We start from a table of 7 crystals that contain rhenium. For each one it gives the density, transverse speed of sound, elastic constant C13 and elastic constant C44, as calculated with PET-OMAD-S in UPET.

| crystal | density (g/cm³) | transverse speed of sound (km/s) | C13 (GPa) | C44 (GPa) |
|---|---|---|---|---|
| NbRe2 (CdI2 type) | 16.67 | 2.321 | 218.8 | 85.36 |
| TaReMoP3 (P-6) | 10.70 | 3.153 | 212.0 | 174.95 |
| ReW2O9 (P-3m1) | 7.11 | 4.181 | 193.7 | 212.71 |
| ReB2 (P6_3/mmc) | 12.83 | 4.458 | 158.1 | 256.86 |
| ReMoO6 (P4mm) | 5.86 | 4.332 | 100.4 | 67.32 |
| ReMoO6 (P6/mmm) | 5.34 | 4.511 | 35.2 | 55.64 |
| NaReO4 (I4_1/a) | 5.41 | 1.528 | 21.7 | 12.64 |

- Crystals with a higher density mostly have a higher elastic constant C13 as well.
- Not every pair follows this. Although ReB2 has a higher density than TaReMoP3 (12.83 g/cm³ against 10.70 g/cm³), its elastic constant C13 is lower (158.1 GPa against 212.0 GPa).
- Looking down the density column, the largest value belongs to NbRe2 (16.67 g/cm³) and the smallest to ReMoO6 (P6/mmm) (5.34 g/cm³).
- The 4 crystals that contain oxygen have a mean density of 5.93 g/cm³. The others have a mean of 13.40 g/cm³.